For 8 crystals of space group Pbcn that contain oxygen, VASP 6.6.1 calculations at the r2SCAN level give the minimum direct gap, lattice parameter b and volume per atom shown below. The mean atomic mass is not a calculated result. It follows from the formula.

```
crystal  minimum direct gap (eV)  b (Å)  volume per atom (Å³)  mean atomic mass (u)
Al2O3                       6.60   4.80                   8.3                    20
Y2O3                        4.90   5.76                  14.1                    45
ZrO2                        4.85   5.72                  12.5                    41
La2O3                       4.46   6.18                  17.2                    65
Sc2O3                       4.18   5.35                  11.4                    28
Ga2O3                       3.32   5.01                   9.5                    37
TiO2                        3.04   5.51                  10.3                    27
GeO2                        2.72   5.33                   9.2                    35
```

By and large, the crystals with the larger lattice parameter b are also those with the larger volume per atom. Against this tendency, the lattice parameter b of TiO2 exceeds that of Sc2O3 (5.51 Å against 5.35 Å), while its volume per atom is smaller: 10.3 Å³ against 11.4 Å³. Replacing one element by its heavier group neighbours raises the lattice parameter b each time: Sc2O3 5.35 Å, Y2O3 5.76 Å, La2O3 6.18 Å.